**Calculated minimum direct gap, lattice parameter a and density for crystals with the zinc-blende structure**

For 7 crystals with the zinc-blende structure, we calculated the minimum direct gap, lattice parameter a and density with AM05, using ABINIT, and collect the results here.

| crystal | minimum direct gap (eV) | a (Å) | density (g/cm³) |
|---|---|---|---|
| AlAs | 1.92 | 5.685 | 3.684 |
| GaAs | 0.43 | 5.670 | 5.271 |
| ZnS | 2.16 | 5.364 | 4.194 |
| SnC | 0.82 | 5.034 | 6.808 |
| HfC | 0.20 | 4.997 | 10.140 |
| BP | 3.34 | 4.523 | 3.000 |
| BN | 8.85 | 3.604 | 3.520 |

The highest density in the table belongs to HfC (10.140 g/cm³), the lowest to BP (3.000 g/cm³). On the whole, entries whose density is higher show a smaller minimum direct gap. Compare ZnS and AlAs: ZnS has the higher density, 4.194 g/cm³ against 3.684 g/cm³, yet its minimum direct gap of 2.16 eV is larger than the 1.92 eV found for AlAs.